The following table contains 13 crystals of space group P3m1. For each, the elastic constant C11, volume per atom and elastic constant C12 were computed with PET-MAD-S 1.6 in UPET.

| crystal | C11 (GPa) | volume per atom (Å³) | C12 (GPa) |
|---|---|---|---|
| NbVCO | 404 | 10.1 | 162.50 |
| Ti3Mo3C2N4 | 455 | 10.1 | 126.81 |
| TaNbC2 | 405 | 11.2 | 128.16 |
| Zr2VCN2 | 418 | 11.2 | 136.00 |
| SiSn2C5 | 167 | 12.3 | 154.63 |
| TaWC | 474 | 13.1 | 185.07 |
| Sc2GaN3 | 236 | 13.3 | 123.97 |
| Al2CuRh | 194 | 14.0 | 74.65 |
| AlGa2AsN2 | 192 | 14.1 | 81.38 |
| InCu2Ag | 113 | 15.4 | 135.34 |
| LuCdCuAs2 | 124 | 21.5 | 27.71 |
| Be2Cd2HgSe5 | 70 | 24.1 | 37.41 |
| Cd6Te2SeS3 | 71 | 29.0 | 39.42 |

At the two ends of the range in elastic constant C12 are LuCdCuAs2, with 27.71 GPa, and TaWC, with 185.07 GPa. In general, the volume per atom is smaller where the elastic constant C12 is higher, with some exceptions.

One departure from the trend concerns TaWC and Ti3Mo3C2N4. With an elastic constant C12 of 185.07 GPa, TaWC lies above Ti3Mo3C2N4 at 126.81 GPa, but its volume per atom, 13.1 Å³, is larger than that of Ti3Mo3C2N4, 10.1 Å³. Among the crystals in the table, 3 contain cadmium. Their mean elastic constant C12 is 34.85 GPa, while that of the rest is 130.85 GPa. Whether all of these crystals can actually be prepared is not determined by the calculations, and several of them exist only on paper.